Calculated values of minimum direct gap and effective electron mass for crystals of three elements

For 11 crystals of three elements, the minimum direct gap and effective electron mass were calculated with HSE06, using the unnamed plane-wave code. The results are collected in the following table.

```json
[
  {"crystal": "Ga3In2N5", "structure": "R3m", "minimum direct gap (eV)": 1.29, "electron mass (mₑ)": 0.134},
  {"crystal": "Zn2SeO", "structure": "P-4m2", "minimum direct gap (eV)": 1.48, "electron mass (mₑ)": 0.150},
  {"crystal": "Al5Sb3P2", "structure": "R3m", "minimum direct gap (eV)": 1.04, "electron mass (mₑ)": 0.177},
  {"crystal": "Zn2HgS3", "structure": "P1", "minimum direct gap (eV)": 1.92, "electron mass (mₑ)": 0.188},
  {"crystal": "LuBiO4", "structure": "I4_1/a", "minimum direct gap (eV)": 2.53, "electron mass (mₑ)": 0.333},
  {"crystal": "Sc4GaN5", "structure": "R-3m", "minimum direct gap (eV)": 2.47, "electron mass (mₑ)": 0.338},
  {"crystal": "SrZn2O3", "structure": "Cmmm", "minimum direct gap (eV)": 2.77, "electron mass (mₑ)": 0.352},
  {"crystal": "LaGaO3", "structure": "R-3c", "minimum direct gap (eV)": 5.63, "electron mass (mₑ)": 0.476},
  {"crystal": "YGaO3", "structure": "R-3c", "minimum direct gap (eV)": 5.94, "electron mass (mₑ)": 0.494},
  {"crystal": "WSi3O8", "structure": "Immm", "minimum direct gap (eV)": 1.48, "electron mass (mₑ)": 1.952},
  {"crystal": "MgWO4", "structure": "P2/c", "minimum direct gap (eV)": 5.04, "electron mass (mₑ)": 2.134}
]
```

The values of the minimum direct gap spanned the range between Al5Sb3P2, with 1.04 eV, and YGaO3, with 5.94 eV. In most cases, a crystal with a larger minimum direct gap than another also had a larger effective electron mass.

One exception was LuBiO4: its minimum direct gap was larger than that of WSi3O8 (2.53 eV against 1.48 eV), yet its effective electron mass, 0.333 mₑ, was smaller than the 1.952 mₑ of WSi3O8. The 7 crystals that contain oxygen had a mean minimum direct gap of 3.55 eV, the others one of 1.68 eV.